I calculated the minimum direct gaps of 10 crystals that contain oxygen with rev-vdW-DF2 in Quantum ESPRESSO 7.5, and the results are in the table below. The crystal structures were relaxed beforehand with a different method, PBEsol. Unlike the other columns, the mean atomic mass was not calculated but taken from the formula.

| crystal | mean atomic mass (u) | minimum direct gap (eV) |
|---|---|---|
| ZrHf3O8 (Pmm2) | 63 | 4.57 |
| ZrHfO4 (P-4m2) | 56 | 4.40 |
| HfO2 (P2_1/c) | 70 | 4.16 |
| ZrHfO4 (Cmmm) | 56 | 3.67 |
| SiGeO4 (Pmn2_1) | 27 | 2.88 |
| BaTiO3 (R3m) | 47 | 2.63 |
| TaNbO5 (Pm) | 51 | 2.46 |
| SrTi2PbO6 (I-42m) | 49 | 2.04 |
| ZrGeO4 (Cmmm) | 38 | 1.38 |
| SnO2 (Pbcn) | 50 | 1.24 |

Looking down the columns, the crystals with the larger minimum direct gap usually also have the higher mean atomic mass. SiGeO4 and SnO2 go against this. The minimum direct gap of SiGeO4 is larger (2.88 eV against 1.24 eV), but its mean atomic mass is lower than that of SnO2 (27 u against 50 u). Of all the crystals here, ZrHf3O8 has the largest minimum direct gap (4.57 eV), while SnO2 has the smallest (1.24 eV).